### Calculated density and mean nearest-neighbour distance of crystals of space group P6_3/m

The entries in the table are the density and mean nearest-neighbour distance of 10 crystals of space group P6_3/m, computed with PET-OMat-S+D3(BJ) in UPET 0.3.1. The mean atomic mass is simply obtained from the formula, whereas the other values come from the calculations.

\begin{tabular}{lrrr}
\hline
crystal & density (g/cm³) & mean atomic mass (u) & mean nearest-neighbour distance (Å) \\
\hline
LaCl3 & 3.908 & 61.31 & 2.939 \\
YCl3 & 3.482 & 48.81 & 2.775 \\
Sr3InN3 & 4.905 & 59.96 & 2.327 \\
Al2Cu2Bi2S3Cl8 & 3.829 & 57.58 & 2.237 \\
Sr3AlN3 & 4.163 & 47.41 & 2.143 \\
Sn3N4 & 5.825 & 58.88 & 2.038 \\
Si3As3N & 3.794 & 46.15 & 2.011 \\
Ge3N4 & 5.202 & 39.13 & 1.842 \\
Ge3Bi2O9 & 6.135 & 55.70 & 1.819 \\
Si3N4 & 3.188 & 20.04 & 1.734 \\
\hline
\end{tabular}

As a rule, though not always, a crystal with a larger mean nearest-neighbour distance also has a higher mean atomic mass. YCl3 and Sn3N4 go against this trend. YCl3 has the larger mean nearest-neighbour distance of the two (2.775 Å against 2.038 Å), yet its mean atomic mass, 48.81 u, is lower than that of Sn3N4, 58.88 u.

With 1.842 Å and 1.819 Å, Ge3N4 and Ge3Bi2O9 are close in mean nearest-neighbour distance, yet their mean atomic mass is 39.13 u and 55.70 u respectively. The series Si3N4 1.734 Å, Ge3N4 1.842 Å, Sn3N4 2.038 Å replaces a single element by the next one down its group, and each step raises the mean nearest-neighbour distance. The largest mean nearest-neighbour distance in the table belongs to LaCl3 (2.939 Å), the smallest to Si3N4 (1.734 Å).